We calculated the band gap, lattice parameter a and formation energy of 8 crystals of space group R32 with RPBE, using SIESTA 5.4.2, and collected the results in this table. No calculation is needed for the mean atomic mass, since the formula fixes it.

```
crystal    band gap (eV)  a (Å)  formation energy (eV/atom)  mean atomic mass (u)
AlGaO3              3.48  4.993                     -2.2230                  28.9
AlInO3              2.06  5.308                     -2.0987                  38.0
ScInO3              2.60  5.529                     -2.4035                  41.6
GaInO3              1.13  5.426                     -1.5785                  46.5
LaAl2BiO6           2.60  5.451                     -2.5365                  49.8
LaSc2BiO6           1.83  5.841                     -2.8054                  53.4
LaTi2BiO6           0.00  5.734                     -2.5283                  54.0
LaGa2BiO6           2.29  5.665                     -1.9156                  58.3
```

LaSc2BiO6 comes out on top for lattice parameter a with 5.841 Å, while AlGaO3 sits at the bottom with 4.993 Å. On the whole, a larger lattice parameter a goes along with a higher mean atomic mass in this table.

LaSc2BiO6 and LaGa2BiO6 go against the trend. With 5.841 Å against 5.665 Å, LaSc2BiO6 has the larger lattice parameter a, yet its mean atomic mass of 53.4 u is lower than the 58.3 u of LaGa2BiO6. On average, the lattice parameter a is 5.251 Å for the 3 crystals that contain aluminium and 5.639 Å for the rest. Band gaps from RPBE tend to be smaller than those found by measurement.